The table lists 19 point defects in crystals that contain rubidium. For each, it gives the outward shift of the neighbours, maximum shift of a host atom and gap between filled and empty levels. The values were calculated with r2SCAN in the unnamed code.

<table>
<tr><th>crystal</th><th>crystal structure</th><th>defect</th><th>mean outward shift of neighbours (Å)</th><th>max. shift of a host atom (Å)</th><th>gap between filled and empty levels (eV)</th></tr>
<tr><td>RbInS2</td><td>I4/mcm</td><td>S vacancy, cell of 31 atoms</td><td>-0.20</td><td>0.2</td><td>1.801</td></tr>
<tr><td>RbAsF6</td><td>R-3</td><td>F vacancy, cell of 23 atoms</td><td>-0.04</td><td>0.2</td><td>1.637</td></tr>
<tr><td>RbTlTe</td><td>Pnma</td><td>Tl-on-Rb antisite, cell of 24 atoms</td><td>-0.05</td><td>0.1</td><td>1.505</td></tr>
<tr><td>Rb2SnO2</td><td>P2_12_12_1</td><td>O vacancy (4-fold site), cell of 39 atoms</td><td>-0.17</td><td>0.3</td><td>1.478</td></tr>
<tr><td>Rb2SnBr3Cl3</td><td>Fmm2</td><td>Sn vacancy, cell of 35 atoms</td><td>-0.33</td><td>2.0</td><td>1.405</td></tr>
<tr><td>Rb4Ni3Pd3S8</td><td>C2</td><td>Ni-on-Pd antisite (site 3 of 3), cell of 36 atoms</td><td>-0.13</td><td>0.1</td><td>1.150</td></tr>
<tr><td>RbCaF3</td><td>cubic perovskite</td><td>F vacancy, cell of 39 atoms</td><td>-0.01</td><td>0.1</td><td>1.077</td></tr>
<tr><td>Rb3KH2F2</td><td>I4/mmm</td><td>F vacancy, cell of 31 atoms</td><td>0.13</td><td>0.2</td><td>0.934</td></tr>
<tr><td>Rb2MnS2</td><td>Ibam</td><td>S vacancy, cell of 29 atoms</td><td>-0.15</td><td>0.2</td><td>0.897</td></tr>
<tr><td>RbSn2AsBr2</td><td>P-6m2</td><td>Sn vacancy, cell of 23 atoms</td><td>-0.10</td><td>1.0</td><td>0.731</td></tr>
<tr><td>RbGaSbH</td><td>P3m1</td><td>Ga-on-Sb antisite, cell of 36 atoms</td><td>-0.10</td><td>0.1</td><td>0.614</td></tr>
<tr><td>CsRbNi2Cl6</td><td>P-6m2</td><td>Cl vacancy (site 2 of 2), cell of 29 atoms</td><td>0.07</td><td>0.2</td><td>0.570</td></tr>
<tr><td>Cs3RbF4</td><td>Pm-3m</td><td>F vacancy (next to 6 Cs), cell of 31 atoms</td><td>0.08</td><td>0.1</td><td>0.405</td></tr>
<tr><td>RbBe2BO3F2</td><td>R32</td><td>Be vacancy, cell of 35 atoms</td><td>0.11</td><td>0.3</td><td>0.073</td></tr>
<tr><td>RbAuIBr2</td><td>P-1</td><td>Br vacancy (4-fold site), cell of 29 atoms</td><td>0.23</td><td>3.3</td><td>0.000</td></tr>
<tr><td>RbMgF3</td><td>cubic perovskite</td><td>Mg vacancy, cell of 39 atoms</td><td>0.13</td><td>0.1</td><td>0.000</td></tr>
<tr><td>RbZn4As3</td><td>P4/mmm</td><td>Zn vacancy, cell of 31 atoms</td><td>-0.02</td><td>0.2</td><td>0.000</td></tr>
<tr><td>ThRbCuS3</td><td>Cmcm</td><td>Cu vacancy, cell of 35 atoms</td><td>0.21</td><td>0.2</td><td>0.000</td></tr>
<tr><td>RbZnF3</td><td>cubic perovskite</td><td>Zn vacancy, cell of 34 atoms</td><td>0.27</td><td>0.3</td><td>0.000</td></tr>
</table>

A larger gap between filled and empty levels generally went with a smaller outward shift of the neighbours. This was a tendency, not a strict rule. The F vacancy in Rb3KH2F2 went against this. Its gap between filled and empty levels was larger than that of the Zn vacancy in RbZn4As3 (0.934 eV against 0.000 eV). Yet its outward shift of the neighbours was larger: 0.13 Å against -0.02 Å.